## Elastic constant C33 and mean nearest-neighbour distance, computed for crystals of space group P-6m2

This table covers 14 crystals of space group P-6m2. Their elastic constant C33 and mean nearest-neighbour distance were calculated with SevenNet-0+D3(BJ) using SevenNet 0.13.0.

| crystal | C33 (GPa) | mean nearest-neighbour distance (Å) |
|---|---|---|
| CrMoS4 | 91 | 2.351 |
| AlGaBi2O6 | 247 | 2.004 |
| Al2GaInO6 | 266 | 1.980 |
| GaInS2 | 53 | 2.444 |
| AlGaIn2Se6 | 95 | 2.567 |
| GaInSe2 | 43 | 2.559 |
| Lu4P2O3 | 219 | 2.349 |
| AlGaIn2O6 | 277 | 1.973 |
| Ga2TeSe | 34 | 2.501 |
| Ga2SeS | 38 | 2.403 |
| WMoSe2S2 | 54 | 2.473 |
| GaInBi2O6 | 197 | 2.107 |
| AlGaIn2S6 | 127 | 2.431 |
| GaTlBi2O6 | 167 | 2.135 |

Crystals with a larger mean nearest-neighbour distance tend to have a lower elastic constant C33. Compared with Ga2SeS, AlGaIn2Se6 has a larger mean nearest-neighbour distance, 2.567 Å against 2.403 Å. Even so, its elastic constant C33 of 95 GPa is higher than that of Ga2SeS, 38 GPa.

Down one group of the periodic table, with only one element changed, the mean nearest-neighbour distance rises at each step: AlGaIn2O6 1.973 Å, AlGaIn2S6 2.431 Å, AlGaIn2Se6 2.567 Å. The mean nearest-neighbour distance ranges from 1.973 Å for AlGaIn2O6 to 2.567 Å for AlGaIn2Se6.